Calculated maximum zone-centre phonon frequency without LO shift and volume per atom for crystals that contain yttrium

The table lists the maximum zone-centre phonon frequency without LO shift and volume per atom of 9 crystals that contain yttrium, calculated with PBE in CP2K 2026.2.

| crystal | structure | max. phonon at Γ, no LO shift (cm⁻¹) | volume per atom (Å³) |
|---|---|---|---|
| YAuTe2 | R3m | 204.53 | 36.12 |
| RbYTeO | Pmm2 | 372.17 | 34.47 |
| Y4As2Te3 | P-6m2 | 211.27 | 31.76 |
| YTe | WC type | 171.08 | 29.63 |
| YNiBi | half-Heusler | 175.40 | 23.03 |
| Y2CuS4 | I4/mmm | 470.29 | 20.31 |
| YAlS3 | R-3c | 379.75 | 19.66 |
| LuYO3 | R32 | 580.38 | 14.35 |
| YGaO3 | R-3c | 675.64 | 11.43 |

The volume per atom ranges from 11.43 Å³ for YGaO3 up to 36.12 Å³ for YAuTe2. Crystals with a higher maximum zone-centre phonon frequency without LO shift mostly have a smaller volume per atom. RbYTeO and YNiBi go the other way. RbYTeO has the higher maximum zone-centre phonon frequency without LO shift, 372.17 cm⁻¹ against 175.40 cm⁻¹, and still its volume per atom is larger, 34.47 Å³ against 23.03 Å³. Splitting the table, the 4 crystals that contain tellurium give a mean volume per atom of 32.99 Å³, the remaining ones 17.76 Å³. PBE tends to give slightly larger volumes than measured, and therefore slightly lower densities.